# A computational survey of Fermi velocity, shear modulus, elastic constant C13 and bulk modulus in crystals that contain oxygen

For 10 crystals that contain oxygen, the Fermi velocity, shear modulus, elastic constant C13 and bulk modulus were determined by calculation. The method was PBE and the code was SIESTA.

| crystal | mean Fermi velocity (×10⁵ m/s) | shear modulus (GPa) | C13 (GPa) | bulk modulus (GPa) |
|---|---|---|---|---|
| WMoCO (P3m1) | 2.974 | 75.79 | 169.4 | 244.87 |
| MoSeO2 (P4/mmm) | 4.615 | 71.66 | 27.6 | 138.05 |
| SrCuO2 (P4/mmm) | 6.362 | 66.18 | 39.4 | 109.96 |
| NaPbO2 (P4/mmm) | 6.949 | 52.83 | 33.7 | 90.73 |
| CuPbO2 (P4/mmm) | 4.084 | 48.05 | 62.0 | 109.16 |
| NaCdO2 (P4/mmm) | 1.681 | 40.95 | 43.1 | 90.36 |
| LiHgO (P4/mmm) | 8.579 | 39.22 | 25.4 | 77.01 |
| CdCuO2 (P-4m2) | 4.514 | 35.47 | 73.4 | 122.24 |
| ZnCuO2 (R3m) | 2.257 | 25.54 | 105.0 | 138.23 |
| CdCoO2 (P-4m2) | 1.480 | 14.53 | 113.0 | 114.38 |

Of the crystals considered, LiHgO has the highest Fermi velocity, at 8.579 ×10⁵ m/s, whereas CdCoO2 has the lowest, at 1.480 ×10⁵ m/s. A higher Fermi velocity is, for the most part, accompanied by a lower elastic constant C13. One exception is WMoCO relative to NaCdO2. The Fermi velocity is 2.974 ×10⁵ m/s for WMoCO and 1.681 ×10⁵ m/s for NaCdO2, but the elastic constant C13 of WMoCO, 169.4 GPa, is higher than the 43.1 GPa of NaCdO2. The mean Fermi velocity is 2.558 ×10⁵ m/s for the 3 crystals that contain cadmium and 5.117 ×10⁵ m/s for all others.